Here are 13 films that contain boron, each with its minimum direct gap, mean nearest-neighbour distance, ionisation energy and electron affinity. The numbers come from calculations with r2SCAN, run in VASP.

```
crystal          crystal structure    film  minimum direct gap (eV)  mean nearest-neighbour distance (Å)  ionisation energy (eV)  electron affinity (eV)
BN(110)                zinc blende   7.6 Å                    3.719                                 1.51                     6.8                     3.8
BSbO4(100)                     I-4   4.8 Å                    3.932                                 1.50                     6.6                     2.6
B4PN3(010)                      Cm   4.1 Å                    0.465                                 1.56                     6.0                     5.6
AlB2N3(010)                     Cc   4.0 Å                    3.041                                 1.47                     6.0                     3.0
GaB2N3(100)                   Imm2   4.1 Å                    1.538                                 1.55                     5.8                     4.4
BP(110)                zinc blende  14.4 Å                    1.639                                 1.94                     5.7                     5.1
GaBN2(11-20)                  P3m1   5.7 Å                    2.248                                 1.56                     5.4                     3.1
BAs(110)               zinc blende  15.2 Å                    1.740                                 2.05                     5.3                     4.7
Al2InBP4(11-20)               P3m1   5.6 Å                    0.699                                 2.21                     5.3                     4.7
Ga2BAs3(11-20)                P3m1   7.7 Å                    1.300                                 2.24                     5.2                     4.2
AlB3P2N2(010)                   Cm   7.6 Å                    1.300                                 1.67                     5.0                     3.9
LiBC(11-20)               P6_3/mmc   6.9 Å                    1.393                                 1.73                     4.6                     3.2
SrB6(311)                    Pm-3m   5.0 Å                    0.325                                 1.83                     3.5                     3.2
```

Of all the crystals here, Ga2BAs3(11-20) has the largest mean nearest-neighbour distance, at 2.24 Å. AlB2N3(010) has the smallest, at 1.47 Å. There is a clear tendency here. The mean nearest-neighbour distance is usually smaller when the ionisation energy is higher.

Al2InBP4(11-20) and LiBC(11-20) go against this tendency. Al2InBP4(11-20) has the higher ionisation energy, 5.3 eV against 4.6 eV. Yet its mean nearest-neighbour distance is larger, 2.21 Å against 1.73 Å. BP(110) and AlB3P2N2(010) also go against the trend. BP(110) has the higher ionisation energy, at 5.7 eV against 5.0 eV. Yet its mean nearest-neighbour distance of 1.94 Å is larger than the 1.67 Å of AlB3P2N2(010). GaBN2(11-20) and BAs(110) have nearly the same ionisation energy, 5.4 eV and 5.3 eV. Their mean nearest-neighbour distance differs clearly, 1.56 Å against 2.05 Å.